### Formation energy, elastic constant C11 and elastic constant C44 in a set of crystals of space group R3m

Listed here are 6 crystals of space group R3m together with their formation energy, elastic constant C11 and elastic constant C44, each value having been calculated at the SevenNet-0 level in SevenNet.

```
crystal	formation energy (eV/atom)	C11 (GPa)	C44 (GPa)
HgPbTeSe	-0.3043	37	3
BaSnO2	-1.8414	64	20
BaTiO2	-2.2878	77	21
Sc2Al2SnC2	-0.1455	117	23
Sc2Al2SiC2	-0.0520	123	24
Sc2Al2GeC2	-0.1231	118	31
```

A higher elastic constant C11 is usually accompanied by a higher elastic constant C44 in this table. An exception is Sc2Al2SiC2 compared with Sc2Al2GeC2. Its elastic constant C11 is higher: 123 GPa versus 118 GPa. Its elastic constant C44 is lower: 24 GPa versus 31 GPa. The 3 crystals that contain carbon have a mean elastic constant C11 of 119 GPa, compared with 59 GPa for the others. Descending one group of the periodic table, as in Sc2Al2SiC2 123 GPa, Sc2Al2GeC2 118 GPa, Sc2Al2SnC2 117 GPa, the elastic constant C11 falls steadily.